**Crystals of three elements, calculated formation energy and maximum atomic spin moment**

The following table contains calculated formation energy and maximum atomic spin moment for 8 crystals of three elements. The calculations used PBE as implemented in GPAW 26.7.0. Unlike the other columns, the mean atomic mass is obtained directly from the formula and not from the calculations.

| crystal | structure | formation energy (eV/atom) | mean atomic mass (u) | max. spin moment of an atom (μB) |
|---|---|---|---|---|
| Nb3Mn8Al | P3m1 | −0.229 | 62.1 | 0.89 |
| HfVO4 | Pc | −2.819 | 48.9 | 0.98 |
| Co8RhRu | P3m1 | 0.071 | 67.5 | 1.79 |
| NbVTe5 | Amm2 | −0.072 | 111.7 | 1.80 |
| Ga2Fe9Ge | I4/mmm | −0.092 | 59.6 | 2.45 |
| MnFeAs | P4/nmm | −0.153 | 61.9 | 3.16 |
| MgMn2O4 | Fddd | −1.937 | 28.3 | 3.49 |
| MnPbTe2 | C2/m | −0.194 | 129.3 | 4.08 |

Among the crystals listed, the maximum atomic spin moment gives no clear indication of the mean atomic mass. The maximum atomic spin moment is largest for MnPbTe2, at 4.08 μB, and smallest for Nb3Mn8Al, at 0.89 μB. The maximum atomic spin moment of Co8RhRu (1.79 μB) is close to that of NbVTe5 (1.80 μB). Their mean atomic mass, however, differs clearly, at 67.5 u and 111.7 u. Averaged over the 4 crystals that contain manganese, the maximum atomic spin moment is 2.91 μB. Over the other crystals it is 1.76 μB.